The table lists minimum direct gaps for 9 crystals of space group P3m1, calculated with PBE+D3 in GPAW 26.7.0. All crystal structures had first been relaxed with PBE. Mean atomic mass comes from the formula, not from the calculations.

| crystal | minimum direct gap (eV) | mean atomic mass (u) |
|---|---|---|
| Cd2TeSe | 0.174 | 107.85 |
| Zn2TeSe | 0.455 | 84.33 |
| ZnHgSnTe3 | 0.457 | 127.91 |
| ZnHgPbTe3 | 0.573 | 142.66 |
| ZnCdTe2 | 0.651 | 108.25 |
| AlGa2As2P | 0.810 | 57.87 |
| Al2GaInN4 | 1.157 | 36.82 |
| LiCuCl2 | 1.431 | 35.35 |
| AlGa5P6 | 1.670 | 46.79 |

Of all entries, AlGa5P6 has the largest minimum direct gap (1.670 eV) and Cd2TeSe the smallest (0.174 eV). As minimum direct gap rises, mean atomic mass mostly falls. Against this tendency, the minimum direct gap of ZnHgPbTe3 exceeds that of Cd2TeSe (0.573 eV against 0.174 eV), while its mean atomic mass is higher: 142.66 u against 107.85 u. The tendency also fails for ZnCdTe2 and Zn2TeSe. Although the minimum direct gap of ZnCdTe2 is larger (0.651 eV against 0.455 eV), its mean atomic mass is higher (108.25 u against 84.33 u). Zn2TeSe and ZnHgSnTe3 have nearly the same minimum direct gap (0.455 eV and 0.457 eV) but clearly different mean atomic masses (84.33 u and 127.91 u). Averaged over the 5 crystals that contain tellurium, the minimum direct gap is 0.462 eV. Over the remaining crystals it is 1.267 eV.